We calculate the net spin moment per atom, density and mean nearest-neighbour distance of 13 crystals of space group P4/mmm with PBE, using VASP, and collect the results in the table below. The mean atomic mass is not a calculated result. It follows from the formula.

| crystal | net moment per atom (μB) | mean atomic mass (u) | density (g/cm³) | mean nearest-neighbour distance (Å) |
|---|---|---|---|---|
| CuHg2Ru | 0.3 | 141.45 | 13.8 | 2.8123 |
| Mn2GaAu | 0.0 | 94.14 | 10.2 | 2.7121 |
| Co2PdPt | 1.1 | 104.84 | 13.0 | 2.6587 |
| KLaRu2Se6 | 0.2 | 85.40 | 5.8 | 2.6530 |
| Co2IrRu | 0.5 | 102.79 | 13.8 | 2.5851 |
| MnNi9Pt2 | 0.8 | 81.11 | 11.3 | 2.5467 |
| AlNi6Ru | 0.5 | 60.03 | 8.6 | 2.5318 |
| Fe6Ni5Pt | 1.6 | 68.63 | 9.6 | 2.5265 |
| AlNi6Ge | 0.1 | 56.47 | 8.2 | 2.5261 |
| FeCoNi5Pt | 1.0 | 75.42 | 10.7 | 2.5119 |
| Co7Cu | 1.4 | 59.51 | 9.0 | 2.4715 |
| SrCo2AsP | 0.2 | 62.28 | 5.9 | 2.4383 |
| Ca2MnHgO4 | 0.0 | 49.96 | 5.0 | 2.1899 |

Crystals with a higher mean atomic mass mostly have a higher density as well. Compare KLaRu2Se6 with Co7Cu: KLaRu2Se6 has the higher mean atomic mass, 85.40 u against 59.51 u, while its density of 5.8 g/cm³ is lower than the 9.0 g/cm³ of Co7Cu. Although KLaRu2Se6 has the heavier atoms, it has the lower density. Its volume per atom of 24.247 Å³, against 11.012 Å³ for Co7Cu, more than makes up for the extra mass.